The following table gives calculated values of effective electron mass and formation energy for 6 crystals that contain oxygen. All calculations used PBEsol and were run in the unnamed code.

| crystal | structure | electron mass (mₑ) | formation energy (eV/atom) |
|---|---|---|---|
| Cs4Ag3AuO4 | Fmm2 | 0.37 | -0.8093 |
| Mg2GeSnO6 | R3 | 0.31 | -2.1494 |
| La3Si2N3O4 | I-4m2 | 0.50 | -2.3306 |
| TiSiO4 | P2 | 1.72 | -2.9262 |
| BaSrZrTiO6 | P4_2/mmc | 0.58 | -3.2949 |
| LaYAl2O6 | R32 | 1.27 | -3.3847 |

The largest effective electron mass in the table belongs to TiSiO4, with 1.72 mₑ. The smallest belongs to Mg2GeSnO6, with 0.31 mₑ. A higher formation energy mostly goes with a smaller effective electron mass in this table. An exception: Cs4Ag3AuO4 has a higher formation energy than Mg2GeSnO6 (-0.8093 eV/atom and -2.1494 eV/atom), but the effective electron mass of Cs4Ag3AuO4, 0.37 mₑ, is larger than that of Mg2GeSnO6, 0.31 mₑ.